**Table of formation energy, volume per atom and band gap for crystals of space group F-43m**

Listed below are the formation energy, volume per atom and band gap of 10 crystals of space group F-43m. The numbers come from calculations with optB88-vdW as the method and CP2K as the code. Unlike the other columns, the mean atomic mass needs no calculation. It is fixed by the chemical formula.

```
crystal     formation energy (eV/atom)  volume per atom (Å³)  band gap (eV)  mean atomic mass (u)
TaNb5                           0.1738                18.950          0.000                   108
Ga5CuSe8                       -0.4487                22.858          0.000                    75
TiAlRuW                        -0.1726                14.957          0.000                    90
KNbCl6                         -1.7532                29.093          1.895                    43
CsNaYTlCl6                     -2.2115                30.023          4.225                    66
CsKNaYCl6                      -2.4122                30.085          5.037                    50
MgGaAgPt                       -0.2935                16.852          0.000                    99
CsRbNaYCl6                     -2.4393                30.262          5.086                    54
In5CuSe8                       -0.4931                26.767          0.000                    91
Al5CuSe8                       -0.8671                21.640          0.516                    59
```

If only the 3 crystals that contain sodium are taken, the mean band gap is 4.783 eV. For the crystals that remain it is 0.344 eV. As a rule, where the formation energy is higher, the band gap is smaller.